Computed mean nearest-neighbour distance, density of states near the Fermi level and density for crystals of space group I4/mmm that contain nitrogen

The table below gives the mean nearest-neighbour distance, density of states near the Fermi level and density of 8 crystals of space group I4/mmm that contain nitrogen. All values were obtained from r2SCAN calculations carried out in VASP.

| crystal | mean nearest-neighbour distance (Å) | DOS within 0.2 eV of the Fermi level (states/eV per atom) | density (g/cm³) |
|---|---|---|---|
| Hf4N3 | 2.22 | 0.4 | 13.7 |
| Hf4NbN5 | 2.22 | 0.3 | 12.8 |
| Hf4TiN5 | 2.20 | 0.3 | 12.4 |
| ZrHf3C2N2 | 2.29 | 0.2 | 11.6 |
| TiNb2N3 | 2.13 | 0.5 | 7.4 |
| La3Ni2B2N3 | 2.04 | 0.4 | 7.1 |
| Ti3Nb2N5 | 2.13 | 0.4 | 6.6 |
| ZrV2N3 | 2.02 | 0.6 | 6.5 |

The highest density of states near the Fermi level in the table is that of ZrV2N3 (0.6 states/eV per atom), and the lowest is that of ZrHf3C2N2 (0.2 states/eV per atom). In general, the mean nearest-neighbour distance tends to be smaller where the density of states near the Fermi level is higher. Hf4N3 and Hf4TiN5 depart from this pattern: with 0.4 states/eV per atom against 0.3 states/eV per atom, Hf4N3 has the higher density of states near the Fermi level, yet its mean nearest-neighbour distance of 2.22 Å is larger than the 2.20 Å found for Hf4TiN5.